**Crystals that contain oxygen: calculated band gaps**

The table lists the band gaps of 9 crystals that contain oxygen, which we calculate with r2SCAN+rVV10 in VASP. The crystal structures come from an earlier relaxation with PBE. We take the mean atomic mass from the formula, not from the calculations.

| crystal | structure | mean atomic mass (u) | band gap (eV) |
|---|---|---|---|
| Hg2Ir2O7 | Fd-3m | 82 | 0.00 |
| HfTaO4 | P-4m2 | 71 | 0.00 |
| Cd2SnO4 | Pbam | 58 | 0.88 |
| LuAlO3 | Cm | 50 | 4.67 |
| ScTaO4 | Cmc2_1 | 48 | 3.87 |
| NbFeSn2O6 | P4/mmm | 48 | 0.00 |
| Co2WTeO8 | P2 | 46 | 0.57 |
| YAlO3 | R-3c | 33 | 5.65 |
| SiO2 | P6_322 | 20 | 5.85 |

As a tendency, the table pairs a higher mean atomic mass with a smaller band gap. LuAlO3 and Co2WTeO8 go against this tendency: LuAlO3 has the higher mean atomic mass (50 u against 46 u), yet its band gap is larger, 4.67 eV against 0.57 eV.